### Density, mean nearest-neighbour distance and formation energy of crystals that contain niobium

Calculations with PBE in Quantum ESPRESSO 7.5 were carried out for 14 crystals that contain niobium, and the resulting density, mean nearest-neighbour distance and formation energy are collected in the table.

\begin{tabular}{lrrr}
\hline
crystal & density (g/cm³) & mean nearest-neighbour distance (Å) & formation energy (eV/atom) \\
\hline
Nb3Si (Cu3Au type) & 7.6 & 2.876 & -0.247 \\
TaNb (CsCl type) & 12.5 & 2.871 & 0.001 \\
Nb5Sb4 (I4/m) & 8.2 & 2.832 & -0.303 \\
Ti2NbGe6 (C222) & 7.1 & 2.679 & -0.401 \\
NbW3 (Ama2) & 15.9 & 2.629 & 0.068 \\
Nb8AsP7 (C2) & 6.6 & 2.539 & -0.991 \\
HfNbC2 (Imma) & 10.3 & 2.268 & -0.815 \\
Nb2CN (Imm2) & 7.8 & 2.233 & -0.718 \\
SrCaNb2O6 (P4/mmm) & 5.1 & 2.182 & -2.786 \\
Ti2NbMoN4 (P3m1) & 7.0 & 2.151 & -1.092 \\
Ti2Nb3MoN6 (Cm) & 7.4 & 2.123 & -1.131 \\
TaNbN2 (P31m) & 10.9 & 2.090 & -1.183 \\
TiNbO4 (P-4m2) & 5.4 & 1.964 & -2.650 \\
ScNbO4 (P2/c) & 4.7 & 1.951 & -3.071 \\
\hline
\end{tabular}

The lowest density is obtained for ScNbO4 (4.7 g/cm³) and the highest density for NbW3 (15.9 g/cm³). A higher formation energy mostly goes together with a higher density in this table. An exception is found for Ti2NbGe6 and TaNbN2: Ti2NbGe6 has the higher formation energy of the two (-0.401 eV/atom against -1.183 eV/atom), yet its density is lower (7.1 g/cm³ against 10.9 g/cm³). The mean density is 5.1 g/cm³ for the 3 crystals that contain oxygen and 9.2 g/cm³ for all others in the table.